Here 8 crystals that contain germanium are listed with band gaps. These values were calculated in VASP with B1WC. The structures used here come from an earlier relaxation with r2SCAN. The column of mean atomic mass needs no calculation. The formula fixes it.

```
crystal,mean atomic mass (u),band gap (eV)
In4GeBi2Te (I-42m),134.7,0.000
CdCu2GeTe4 (I-4),102.8,0.541
In4GeP2Te (I-42m),90.2,0.559
MoSiGe (P3_212),65.6,0.677
CaCu2GeTe4 (I-4),93.8,0.765
Sc2GeTe4 (I-4m2),96.1,0.950
Si9Ge (I-4),32.5,1.223
Ag4SiGeS6 (P1),60.4,1.929
```

Where the mean atomic mass is higher, the band gap is usually smaller. One exception is Sc2GeTe4. Its mean atomic mass of 96.1 u exceeds the 90.2 u of In4GeP2Te. Its band gap, 0.950 eV, is nevertheless larger than the 0.559 eV of In4GeP2Te. The band gap ranges from 0.000 eV for In4GeBi2Te to 1.929 eV for Ag4SiGeS6. The 5 crystals that contain tellurium have a mean band gap of 0.563 eV. For the others the mean is 1.276 eV.